Calculated electron affinity, ionisation energy and band gap of films with (11-20) faces

Using SIESTA, I obtained the electron affinity, ionisation energy and band gap of 10 films with (11-20) faces at the revPBE level. These calculated values are listed in the table. Before these calculations, I had relaxed all structures with PBEsol.

| crystal | crystal structure | film | electron affinity (eV) | ionisation energy (eV) | band gap (eV) |
|---|---|---|---|---|---|
| ScAlN2(11-20) | P3m1 | 10.0 Å | 1.483 | 3.890 | 2.4 |
| ZrSiC2(11-20) | P6_3mc | 8.2 Å | 2.359 | 3.288 | 0.9 |
| CaFeSO(11-20) | P6_3mc | 3.7 Å | 3.048 | 3.532 | 0.5 |
| ScAlInN3(11-20) | P3m1 | 7.8 Å | 3.322 | 3.714 | 0.4 |
| Si5Sn(11-20) | P3m1 | 7.9 Å, H-capped | 3.366 | 4.620 | 1.3 |
| VGaC2(11-20) | P6_3mc | 6.6 Å | 3.465 | 3.902 | 0.4 |
| AgInTe2(11-20) | R3m | 4.4 Å | 3.618 | 4.439 | 0.8 |
| InCuO2(11-20) | R-3m | 9.9 Å | 3.922 | 4.271 | 0.3 |
| MnCdTe2(11-20) | P-3m1 | 4.1 Å | 4.382 | 5.043 | 0.7 |
| Hf2SN2(11-20) | P6_3/mmc | 5.3 Å | 4.544 | 5.985 | 1.4 |

I find the highest ionisation energy for Hf2SN2(11-20) (5.985 eV) and the lowest ionisation energy for ZrSiC2(11-20) (3.288 eV). As a rule, though not without exception, a crystal with a higher ionisation energy also has a larger electron affinity here.

I find a departure from this tendency in ScAlN2(11-20) and CaFeSO(11-20). The ionisation energy is 3.890 eV for ScAlN2(11-20) and 3.532 eV for CaFeSO(11-20), so it is higher for ScAlN2(11-20), yet the electron affinity of ScAlN2(11-20), 1.483 eV, is smaller than the 3.048 eV of CaFeSO(11-20). With ionisation energies of 3.890 eV and 3.902 eV, ScAlN2(11-20) and VGaC2(11-20) are almost alike in this respect. Their electron affinities, however, are distinctly different: 1.483 eV and 3.465 eV.